# Crystals of space group R3m that contain selenium, band gap, lattice parameter a and maximum zone-centre phonon frequency without LO shift

Below are 6 crystals of space group R3m that contain selenium with their band gap, lattice parameter a and maximum zone-centre phonon frequency without LO shift. All values were calculated in SIESTA at the vdW-DF-C09 level.

```
crystal    band gap (eV)  a (Å)  max. phonon at Γ, no LO shift (cm⁻¹)
CoPtSeO              0.0  3.078                                617.57
In2TeSe              0.0  4.195                                213.52
GaSbTe2Se            0.0  4.079                                189.96
ZnCdSe2              0.7  4.175                                214.16
Al2TeSe              1.0  3.932                                446.80
LiSbSeO              1.3  3.681                                347.64
```

In crystals whose maximum zone-centre phonon frequency without LO shift is higher, the lattice parameter a is mostly smaller. In2TeSe goes against this: its maximum zone-centre phonon frequency without LO shift is higher than that of GaSbTe2Se (213.52 cm⁻¹ against 189.96 cm⁻¹), yet its lattice parameter a of 4.195 Å is larger than the 4.079 Å of GaSbTe2Se. The largest lattice parameter a in the table is that of In2TeSe (4.195 Å), the smallest that of CoPtSeO (3.078 Å).